The 14 crystals that contain oxygen below are listed with their minimum optical phonon frequency and Debye temperature, computed by SevenNet-l3i5+D3(BJ) in SevenNet 0.13.0.

```
crystal       structure  min. optical phonon at Γ (cm⁻¹)  elastic Debye temperature (K)
ZnSn2O3            Cmm2                             48.9                         205.69
CdPdO3               Cc                             55.0                         229.33
BaSrSO              R3m                             83.1                         293.02
TaBi2AsO8          P2/c                             43.2                         295.79
ZnAlTlO4            R3m                             75.9                         364.78
LaYTa2O8             P2                            105.7                         407.93
Li2SbOF5           P3_1                             64.1                         426.49
SiGeSn2O8           I-4                             89.8                         435.25
SrHf2PbO6         Fm-3m                           -159.2                         443.56
NaCaBO3            C2/c                            -51.3                         459.97
Ba2TaGaO6         Fm-3m                            126.3                         464.34
Mg2TiGeO6            Cc                             73.0                         494.83
Na2La2Si3O10     I4/mmm                             76.2                         541.82
AlNO4            P3_221                             81.7                         551.25
```

The data show no systematic dependence of Debye temperature on minimum optical phonon frequency. Pair with matching minimum optical phonon frequency but differing Debye temperature: BaSrSO (83.1 cm⁻¹, 293.02 K) and AlNO4 (81.7 cm⁻¹, 551.25 K). Phonon frequencies below zero in the table represent imaginary modes. Any such mode shows that the structure in this form is not stable.